# Data set: density, elastic constant C13 and mean nearest-neighbour distance of crystals of two elements

Each row holds one of 9 crystals of two elements, with its density, elastic constant C13 and mean nearest-neighbour distance as calculated by SevenNet-0 in SevenNet.

| crystal | density (g/cm³) | C13 (GPa) | mean nearest-neighbour distance (Å) |
|---|---|---|---|
| MoN (WC type) | 8.90 | 224.8 | 2.191 |
| NbN (WC type) | 8.01 | 196.1 | 2.247 |
| Al2Co (CdI2 type) | 4.57 | 142.5 | 2.438 |
| Co3Pd (P-6m2) | 9.54 | 93.4 | 2.496 |
| FePd (R-3m) | 9.75 | 69.2 | 2.656 |
| Zn3Al (P6_3/mmc) | 5.91 | 53.4 | 2.690 |
| Pt2Ru3 (I4/mmm) | 15.50 | 215.6 | 2.727 |
| Al5Ag2 (R-3m) | 4.92 | 74.1 | 2.805 |
| Pb2Bi (P6/mmm) | 10.78 | 30.0 | 3.331 |

The mean nearest-neighbour distance and the elastic constant C13 tend to move in opposite directions: a larger mean nearest-neighbour distance usually comes with a lower elastic constant C13. Pt2Ru3 and Co3Pd run against this tendency: Pt2Ru3 has the larger mean nearest-neighbour distance (2.727 Å against 2.496 Å), yet its elastic constant C13 is higher (215.6 GPa against 93.4 GPa). Zn3Al and Pt2Ru3 match closely in mean nearest-neighbour distance (2.690 Å against 2.727 Å) and still differ clearly in elastic constant C13 (53.4 GPa against 215.6 GPa).